Band gap, mean nearest-neighbour distance and elastic constant C44 across crystals of space group R-3m

Calculated band gap, mean nearest-neighbour distance and elastic constant C44 for 15 crystals of space group R-3m follow. Method: PBE, program: CP2K 2026.2. Mean atomic mass follows directly from composition and needs no calculation.

```
crystal	band gap (eV)	mean atomic mass (u)	mean nearest-neighbour distance (Å)	C44 (GPa)
LiAg3O2	0.816	60	1.95	6
KLuF4	6.535	48	2.29	28
ZrCdN2	1.674	58	2.31	20
Ni3SnPbS2	0.000	81	2.38	38
CaPbF4	4.600	54	2.44	35
LiGaS2	1.179	35	2.53	29
Al2AsP	0.000	40	2.57	56
BaSrF4	6.395	50	2.59	30
TiTaGe2	0.000	94	2.60	97
ZrTaGe2	0.000	104	2.66	103
LiAsSe2	0.793	60	2.74	24
KLuS2	2.331	70	2.83	27
Sb	0.000	122	2.96	27
HgPbSe2	0.000	141	2.97	7
Bi	0.000	209	3.12	11
```

Elastic constant C44 is highest for ZrTaGe2, at 103 GPa, and lowest for LiAg3O2, at 6 GPa. No clear link between mean atomic mass and elastic constant C44 appears in these data.